**Band gap, volume per atom and formation energy of crystals of space group R-3m**

For 6 crystals of space group R-3m, band gap, volume per atom and formation energy were calculated with r2SCAN+D3(BJ), using the unnamed code. The results are collected below. Unlike the other values, the mean atomic mass comes directly from the formula.

| crystal | mean atomic mass (u) | band gap (eV) | volume per atom (Å³) | formation energy (eV/atom) |
|---|---|---|---|---|
| ScAuO2 | 68.48 | 2.201 | 13.64 | -2.45 |
| MgAl2Se4 | 56.31 | 1.802 | 23.84 | -1.13 |
| KYS2 | 48.03 | 2.707 | 25.39 | -2.29 |
| Bi8S9 | 115.32 | 0.000 | 27.11 | -0.42 |
| Sn6BiAs3 | 114.60 | 0.000 | 31.70 | 0.27 |
| Bi8Te9 | 165.90 | 0.000 | 34.96 | -0.24 |

Most crystals with a higher formation energy also have a larger volume per atom, with some exceptions. The trend does not always hold. MgAl2Se4 has a higher formation energy than KYS2 (-1.13 eV/atom against -2.29 eV/atom), yet its volume per atom is smaller: 23.84 Å³ compared with 25.39 Å³. The formation energy ranges from -2.45 eV/atom for ScAuO2 to 0.27 eV/atom for Sn6BiAs3. A mean formation energy of -0.13 eV/atom holds for the 3 crystals that contain bismuth. The rest average -1.96 eV/atom.